Below are 10 films that contain nickel. For each, the mean nearest-neighbour distance and surface energy are given. The values come from PBEsol calculations in the unnamed code.

| crystal | crystal structure | film | mean nearest-neighbour distance (Å) | surface energy (J/m²) |
|---|---|---|---|---|
| NiCuAgSn(010) | P2_1/m | 4.3 Å | 2.5479 | 1.071 |
| NiPdGe2(010) | P2_1/m | 5.3 Å | 2.3387 | 1.435 |
| NiSi2(311) | fluorite | 14.6 Å | 2.2919 | 1.509 |
| Ni3Sn(10-10) | P6_3/mmc | 13.6 Å | 2.4928 | 1.588 |
| Al6NiCuPt2(11-20) | P3m1 | 4.1 Å | 2.4814 | 1.596 |
| ZnBe6Ni(11-20) | R-3m | 7.3 Å | 2.1888 | 1.853 |
| Al4CoNiRu2(100) | I4/mmm | 6.2 Å | 2.4787 | 2.312 |
| Fe3Ni2Pt(100) | Pmma | 3.6 Å | 2.4022 | 2.602 |
| Ni2PtRu3(100) | Pmma | 3.7 Å | 2.4345 | 2.702 |
| Al5Co2NiIr2(110) | P2/m | 10.6 Å | 2.4325 | 2.787 |

NiCuAgSn(010) has the largest mean nearest-neighbour distance in the table, 2.5479 Å. ZnBe6Ni(11-20) has the smallest mean nearest-neighbour distance, 2.1888 Å. There is no clear link between the mean nearest-neighbour distance and the surface energy in these data. A close mean nearest-neighbour distance does not imply a close surface energy. For Al6NiCuPt2(11-20) the values are 2.4814 Å and 1.596 J/m². For Al4CoNiRu2(100) they are 2.4787 Å and 2.312 J/m².